For 9 crystals of three elements, the Young's modulus, minimum optical phonon frequency and bulk modulus given below were calculated with MACE-MPA-0, using MACE.

| crystal | structure | Young's modulus (GPa) | min. optical phonon at Γ (cm⁻¹) | bulk modulus (GPa) |
|---|---|---|---|---|
| Ta2NbSi6 | C222 | 383.0 | 123.8 | 246 |
| Al3Ni2Rh | C2/m | 180.7 | 94.0 | 177 |
| YTaO4 | C2/m | 110.1 | 33.2 | 143 |
| HfCo3C2 | P6/mmm | 429.4 | 81.4 | 316 |
| Zr2N2O | I4/mmm | 55.5 | 130.9 | 131 |
| Fe2Co3Ni3 | P4mm | 209.8 | 133.4 | 178 |
| Hf3NiSi4 | Pm | 152.6 | 86.1 | 145 |
| Co2CuPt | Cm | 214.5 | 101.3 | 192 |
| SrTi3O6 | P4/mmm | 76.6 | -185.7 | 178 |

The highest and lowest values of the Young's modulus are those of HfCo3C2 (429.4 GPa) and Zr2N2O (55.5 GPa). Crystals with a higher bulk modulus generally have a higher Young's modulus as well. Although SrTi3O6 has a higher bulk modulus than Hf3NiSi4 (178 GPa and 145 GPa), its Young's modulus of 76.6 GPa is lower than the 152.6 GPa of Hf3NiSi4. Among the crystals, the 3 that contain oxygen average 80.7 GPa in Young's modulus, against 261.7 GPa for the remainder. Where a phonon frequency in the table is negative, the frequency is imaginary. This signifies that the structure is not stable in the form shown.